### Table of work function and density of states near the Fermi level for films with (11-20) faces

This table contains 9 films with (11-20) faces. For each, the work function and density of states near the Fermi level were calculated with PBE in GPAW.

| crystal | crystal structure | film | work function (eV) | DOS within 0.2 eV of the Fermi level (states/eV per atom) |
|---|---|---|---|---|
| V3Mo2B10(11-20) | – | 8 Å, Mo at the surface | 5.1 | 0.429 |
| Co3Ge2(11-20) | P-6m2 | 7.9 Å | 4.8 | 1.074 |
| FeCoNi(11-20) | P3m1 | 4.0 Å | 4.8 | 1.013 |
| ZnCo3Si5(11-20) | P3m1 | 3.8 Å | 4.7 | 0.703 |
| Ca3Mg2Al5Si5(11-20) | – | 10 Å, Mg at the surface | 4.5 | 0.481 |
| Ta5Nb5Si3Ge2(11-20) | – | 8 Å, Ge at the surface | 4.2 | 0.820 |
| Al(11-20) | hcp | 21.5 Å | 4.1 | 0.457 |
| Ti2CN(11-20) | R-3m | 6.1 Å | 3.7 | 0.557 |
| Zr(11-20) | hcp | 8.1 Å | 3.1 | 1.103 |

No consistent trend connects the density of states near the Fermi level with the work function here. V3Mo2B10(11-20) shows the largest work function in the table, 5.1 eV. The smallest work function, 3.1 eV, belongs to Zr(11-20).